The table below gives the defect formation energy and density of states near the Fermi level for 12 point defects in crystals that contain boron. All numbers come from PBEsol calculations run in GPAW.

| crystal | crystal structure | defect | defect formation energy (eV) | DOS within 0.4 eV of the Fermi level (states/eV per atom) |
|---|---|---|---|---|
| LaB6 | Pm-3m | C interstitial, cell of 29 atoms | 4.32 | 0.12 |
| BaIr2B2 | I4/mmm | C interstitial, cell of 26 atoms | 0.49 | 0.32 |
| Mg2AlB6 | P6/mmm | B vacancy (site 1 of 2), cell of 35 atoms | 2.59 | 0.18 |
| NaPt3B | P6/mmm | B interstitial, cell of 31 atoms | -0.15 | 0.25 |
| InBSbN | R3m | N vacancy, cell of 27 atoms | 1.36 | 0.15 |
| ZrTaB4 | P6/mmm | O interstitial, cell of 25 atoms | 1.74 | 0.21 |
| AlB4P2N3 | Cm | N vacancy (site 2 of 3), cell of 29 atoms | 4.07 | 0.13 |
| MoB | Cmcm | B vacancy, cell of 27 atoms | 0.14 | 0.43 |
| OsB2 | Pmmn | Os vacancy, cell of 23 atoms | 3.46 | 0.24 |
| RhB | NiAs type | C interstitial, cell of 33 atoms | 4.74 | 0.21 |
| CrB2 | P6/mmm | Cr vacancy, cell of 23 atoms | -0.03 | 0.60 |
| HfB2 | P6/mmm | H interstitial, cell of 25 atoms | 1.64 | 0.13 |

- The density of states near the Fermi level ranges from 0.12 states/eV per atom for the C interstitial in LaB6 to 0.60 states/eV per atom for the Cr vacancy in CrB2.
- The columns for density of states near the Fermi level and defect formation energy show a trend. The defect formation energy mostly decreases as the density of states near the Fermi level increases.
- Comparing the Os vacancy in OsB2 and the N vacancy in InBSbN shows an exception. The density of states near the Fermi level is higher for the Os vacancy in OsB2 (0.24 states/eV per atom) than for the N vacancy in InBSbN (0.15 states/eV per atom). The defect formation energy, however, is higher for the Os vacancy in OsB2 (3.46 eV) than for the N vacancy in InBSbN (1.36 eV).

All defects here carry no charge. The energies refer to atoms exchanged with the pure elements.